The table below lists the density, mean nearest-neighbour distance and maximum atomic spin moment of 10 crystals of space group P-6m2, as calculated with PBE in GPAW. The mean atomic mass listed in the table is obtained from the formula and not from the calculations.

```
crystal     mean atomic mass (u)  density (g/cm³)  mean nearest-neighbour distance (Å)  max. spin moment of an atom (μB)
CoAg3                         96             9.79                                 2.77                              1.85
GaInCo2Cu2                    72             8.75                                 2.46                              1.11
Fe3Pd                         68             8.67                                 2.61                              2.73
VTl2CS                       101             8.17                                 2.50                              1.03
TiCo6SiGe5                    61             7.91                                 2.42                              0.11
TiNi6SiGe5                    61             7.69                                 2.43                              0.32
LiFe6P4                       42             6.11                                 2.29                              1.47
CoBC                          27             5.82                                 1.85                              1.58
Fe3GeS4O                      43             4.13                                 2.23                              3.23
Cs6CdNiO2                    100             3.71                                 3.12                              0.83
```

Within this set of crystals, the mean atomic mass shows no evident dependence on the maximum atomic spin moment. A mean maximum atomic spin moment of 2.48 μB is obtained for the 3 crystals that contain iron, against 0.98 μB for all others.